# Crystals that contain palladium compared by transverse speed of sound and elastic constant C11

Using SevenNet 0.13.0 with SevenNet-l3i5, we calculated the transverse speed of sound and elastic constant C11 of 18 crystals that contain palladium. Here are the numbers.

| crystal | structure | transverse speed of sound (km/s) | C11 (GPa) |
|---|---|---|---|
| InPd | CsCl type | 0.85 | 115.2 |
| Zr3Al3PdIr2 | P-62m | 1.71 | 219.4 |
| InAg2AuPd | R3m | 1.25 | 100.5 |
| ThPdSn | half-Heusler | 1.65 | 137.0 |
| Cu6PdSn | P4/mmm | 1.95 | 179.3 |
| In2Pd | P4/mmm | 1.04 | 77.0 |
| EuAl9PdRh | P-6m2 | 2.19 | 130.0 |
| Cd7Pd3 | Im-3m | 1.10 | 82.2 |
| AlGaCoPd | P4mm | 2.12 | 223.4 |
| LuPd4P2 | P4_2/mnm | 1.55 | 164.7 |
| Pd4W | I4/m | 2.03 | 273.5 |
| EuAl9CoPd | P-6m2 | 2.39 | 123.3 |
| Ni3Pd | Cu3Au type | 2.54 | 237.7 |
| CoPd3 | Cu3Au type | 2.51 | 237.6 |
| PdRu | P-3m1 | 2.26 | 311.3 |
| ScPd3 | Cu3Au type | 2.32 | 188.2 |
| FeCoNi3Pd3 | P-4m2 | 2.41 | 182.9 |
| CaZrPd2Sn2 | R3m | 1.83 | 115.8 |

There is a tendency for a higher transverse speed of sound to come with a higher elastic constant C11, with some exceptions. The trend does not hold for EuAl9CoPd and Zr3Al3PdIr2. The transverse speed of sound is 2.39 km/s for EuAl9CoPd and 1.71 km/s for Zr3Al3PdIr2, while the elastic constant C11 is 123.3 GPa for EuAl9CoPd, which is lower than the 219.4 GPa of Zr3Al3PdIr2. The 3 crystals that contain indium have a mean transverse speed of sound of 1.05 km/s, compared with 2.04 km/s for the others.